**Crystals of space group I4/mmm: degree of spin polarisation near the Fermi level and maximum atomic spin moment**

This table contains calculated degree of spin polarisation near the Fermi level and maximum atomic spin moment for 11 crystals of space group I4/mmm. Method: PBE. Program: VASP 6.6.1. The crystal structures were relaxed beforehand with PBEsol. Mean atomic masses are taken from the formulas, not from the calculations.

| crystal | degree of spin polarisation (%) | mean atomic mass (u) | max. spin moment of an atom (μB) |
|---|---|---|---|
| NiAgRh2 | 2.63 | 93 | 0.6 |
| CoCu2 | 61.05 | 62 | 1.6 |
| LaCo2As2 | 3.20 | 81 | 0.8 |
| MgFe2O3 | 89.52 | 31 | 3.6 |
| Ba2Fe2S2OF2 | 32.15 | 56 | 3.3 |
| Hf2Nb2VN5 | 11.27 | 66 | 0.8 |
| MnNi2Cu2 | 49.14 | 60 | 2.8 |
| Na2CuO2 | 97.10 | 28 | 0.4 |
| CoNi2Cu2 | 67.76 | 61 | 1.6 |
| CoAgSn | 45.19 | 95 | 0.5 |
| Ni2Cu2Ru | 44.84 | 69 | 0.5 |

NiAgRh2 has the lowest degree of spin polarisation near the Fermi level in the table, at 2.63 %. The highest degree of spin polarisation near the Fermi level, 97.10 %, is found for Na2CuO2. Where the mean atomic mass is higher, the degree of spin polarisation near the Fermi level is mostly lower.

Against the trend, CoCu2, although its mean atomic mass (62 u) is higher than that of Ba2Fe2S2OF2 (56 u), has a degree of spin polarisation near the Fermi level of 61.05 %, which is higher than the 32.15 % of Ba2Fe2S2OF2. The 3 crystals that contain oxygen have a mean degree of spin polarisation near the Fermi level of 72.92 %, the remaining ones a mean of 35.63 %.